Crystals of three elements: shear modulus, transverse speed of sound and mean nearest-neighbour distance

The table below lists shear modulus, transverse speed of sound and mean nearest-neighbour distance for 18 crystals of three elements. All values were calculated with PET-OMAD-S+D3(BJ) in UPET.

<table>
<tr><th>crystal</th><th>shear modulus (GPa)</th><th>transverse speed of sound (km/s)</th><th>mean nearest-neighbour distance (Å)</th></tr>
<tr><td>Mg2SiSe4 (spinel)</td><td>35.5</td><td>2.8</td><td>2.39</td></tr>
<tr><td>Mg4Te3Se (Pmm2)</td><td>10.2</td><td>1.6</td><td>2.65</td></tr>
<tr><td>TiRhAs (half-Heusler)</td><td>54.9</td><td>2.7</td><td>2.50</td></tr>
<tr><td>GaAlN2 (R-3m)</td><td>169.9</td><td>5.3</td><td>2.04</td></tr>
<tr><td>In5BiSb4 (R3m)</td><td>19.5</td><td>1.8</td><td>2.80</td></tr>
<tr><td>AlGa2Sb3 (C222_1)</td><td>27.2</td><td>2.3</td><td>2.62</td></tr>
<tr><td>In2SbAs (P-4m2)</td><td>22.4</td><td>2.0</td><td>2.67</td></tr>
<tr><td>In4As3P (Amm2)</td><td>26.4</td><td>2.2</td><td>2.57</td></tr>
<tr><td>AlIn3Sb4 (Pmm2)</td><td>21.6</td><td>2.0</td><td>2.71</td></tr>
<tr><td>ZnHg2Te3 (Imm2)</td><td>13.4</td><td>1.3</td><td>2.66</td></tr>
<tr><td>MgGeN2 (I-42d)</td><td>76.1</td><td>4.1</td><td>1.91</td></tr>
<tr><td>Zr2SiN4 (I-42d)</td><td>80.4</td><td>3.9</td><td>1.83</td></tr>
<tr><td>Hf3Si3N8 (P-6)</td><td>43.2</td><td>2.6</td><td>1.82</td></tr>
<tr><td>AlGa5N6 (Cm)</td><td>103.1</td><td>4.2</td><td>1.92</td></tr>
<tr><td>BiPS4 (I-4)</td><td>17.7</td><td>1.9</td><td>2.18</td></tr>
<tr><td>ScGaN2 (R-3m)</td><td>108.7</td><td>4.3</td><td>2.15</td></tr>
<tr><td>Si4SnC5 (P3m1)</td><td>148.7</td><td>5.9</td><td>1.90</td></tr>
<tr><td>GaInAs2 (Pmm2)</td><td>29.7</td><td>2.3</td><td>2.48</td></tr>
</table>

Si4SnC5 comes out with the highest transverse speed of sound, 5.9 km/s. At the other end is ZnHg2Te3, with 1.3 km/s. Crystals with a higher shear modulus mostly have a higher transverse speed of sound as well. It is a tendency, not a strict rule. Compare TiRhAs with Mg2SiSe4. TiRhAs has the higher shear modulus of the two, 54.9 GPa against 35.5 GPa. Its transverse speed of sound is still lower, 2.7 km/s against 2.8 km/s. For the 6 crystals that contain nitrogen, I get a mean transverse speed of sound of 4.1 km/s. The remaining ones give 2.4 km/s.